This table lists 17 crystals that contain zinc with their effective electron mass, mean nearest-neighbour distance and band gap. All values were calculated with r2SCAN in VASP 6.6.1. These results say nothing about whether each crystal can be made. A number of them exist only on paper.

<table>
<tr><th>crystal</th><th>structure</th><th>electron mass (mₑ)</th><th>mean nearest-neighbour distance (Å)</th><th>band gap (eV)</th></tr>
<tr><td>ZnCdW2O8</td><td>P2</td><td>2.0</td><td>1.8925</td><td>3.34</td></tr>
<tr><td>MgZnW2N4</td><td>Imm2</td><td>0.6</td><td>2.1334</td><td>0.73</td></tr>
<tr><td>Mg4ZnO5</td><td>I4/mmm</td><td>0.4</td><td>2.0959</td><td>3.49</td></tr>
<tr><td>Mg5ZnO6</td><td>Cmmm</td><td>0.4</td><td>2.0945</td><td>3.58</td></tr>
<tr><td>ZnSiO3</td><td>Cm</td><td>0.3</td><td>1.7365</td><td>1.35</td></tr>
<tr><td>Zn4SiSnO8</td><td>I-4</td><td>0.3</td><td>1.8363</td><td>2.34</td></tr>
<tr><td>CaZn3O4</td><td>R-3m</td><td>0.3</td><td>2.1865</td><td>2.20</td></tr>
<tr><td>Zn2SiSnO6</td><td>P2_1/c</td><td>0.3</td><td>1.8685</td><td>2.95</td></tr>
<tr><td>MgZn2CdO4</td><td>C2</td><td>0.2</td><td>1.9805</td><td>1.36</td></tr>
<tr><td>MgZn2SeS2</td><td>P3m1</td><td>0.2</td><td>2.3810</td><td>2.27</td></tr>
<tr><td>MgZn5Se3S3</td><td>P3m1</td><td>0.2</td><td>2.3736</td><td>2.18</td></tr>
<tr><td>Zn5HgSe2S4</td><td>P3m1</td><td>0.2</td><td>2.3669</td><td>1.24</td></tr>
<tr><td>ZnCd4SeS4</td><td>Cm</td><td>0.1</td><td>2.4755</td><td>1.42</td></tr>
<tr><td>SrZn2N2</td><td>P-3m1</td><td>0.1</td><td>2.2337</td><td>0.94</td></tr>
<tr><td>Zn2HgSe2S</td><td>Imm2</td><td>0.1</td><td>2.4425</td><td>0.85</td></tr>
<tr><td>ZnCu2SnSeS3</td><td>C2</td><td>0.1</td><td>2.3329</td><td>0.41</td></tr>
<tr><td>Zn3CdHgSe5</td><td>Imm2</td><td>0.1</td><td>2.5037</td><td>0.93</td></tr>
</table>

At the top end of the mean nearest-neighbour distance range stands Zn3CdHgSe5 with 2.5037 Å. The bottom end is ZnSiO3 with 1.7365 Å. On the whole, mean nearest-neighbour distance and effective electron mass move in opposite directions: where the mean nearest-neighbour distance is larger, the effective electron mass tends to be smaller. Against this tendency, MgZnW2N4 has a larger mean nearest-neighbour distance than ZnSiO3 (2.1334 Å against 1.7365 Å) but a larger effective electron mass (0.6 mₑ against 0.3 mₑ). In the comparison of CaZn3O4 with MgZn2CdO4, the tendency breaks down as well. The mean nearest-neighbour distance is larger for CaZn3O4 (2.1865 Å) than for MgZn2CdO4 (1.9805 Å), but the effective electron mass of CaZn3O4, 0.3 mₑ, is larger than the 0.2 mₑ found for MgZn2CdO4. Similar mean nearest-neighbour distance (1.8925 Å for ZnCdW2O8, 1.8685 Å for Zn2SiSnO6) goes here with a clearly different effective electron mass (2.0 mₑ and 0.3 mₑ).